Crystals that contain phosphorus: density of states near the Fermi level and Fermi velocity

8 crystals that contain phosphorus listed. Their density of states near the Fermi level and Fermi velocity were calculated with PBEsol, run in SIESTA. Mean atomic mass was taken from the chemical formula. No calculation involved.

| crystal | structure | mean atomic mass (u) | DOS within 0.2 eV of the Fermi level (states/eV per atom) | mean Fermi velocity (×10⁵ m/s) |
|---|---|---|---|---|
| ZrPbPI | R3m | 114.1 | 0.663 | 2.41 |
| CuPTe2 | P-4m2 | 87.4 | 0.308 | 6.25 |
| InSbAsP | Pmm2 | 85.6 | 0.299 | 7.25 |
| MoP | WC type | 63.5 | 0.383 | 6.32 |
| ZnRuP2 | R3m | 57.1 | 0.721 | 3.82 |
| CuGePF | P4/mmm | 46.5 | 0.156 | 11.34 |
| CrP | rock salt | 41.5 | 0.657 | 4.43 |
| AlP | WC type | 29.0 | 0.320 | 11.29 |

- As density of states near the Fermi level goes up, Fermi velocity mostly goes down. A few rows do not fit.
- One case that does not fit: MoP against CuPTe2. The density of states near the Fermi level of MoP is higher (0.383 states/eV per atom against 0.308 states/eV per atom). Its Fermi velocity is higher (6.32 ×10⁵ m/s against 6.25 ×10⁵ m/s).
- ZnRuP2 has the highest density of states near the Fermi level in the table, 0.721 states/eV per atom. CuGePF has the lowest, 0.156 states/eV per atom.